We calculated the formation energy, Fermi velocity, lattice parameter a and density of states near the Fermi level of 6 crystals of space group Pmmm that contain tungsten using PBE as implemented in the unnamed code. The table below collects the values.

```
crystal	formation energy (eV/atom)	mean Fermi velocity (×10⁵ m/s)	a (Å)	DOS within 0.2 eV of the Fermi level (states/eV per atom)
NiAgW2	0.465	3.64	2.682	1.05
NiPdW2	0.104	3.34	2.693	0.97
NiPtW2	-0.064	3.46	2.702	0.83
NiIrW2	-0.111	3.83	2.738	0.72
CoNiW2	0.043	3.64	2.669	0.71
HfWSiGe	-0.057	5.41	3.430	0.55
```

Where the lattice parameter a was larger, the formation energy was usually lower. Not every pair followed this tendency. NiAgW2 had the larger lattice parameter a (2.682 Å against 2.669 Å for CoNiW2), yet its formation energy was higher: 0.465 eV/atom against 0.043 eV/atom.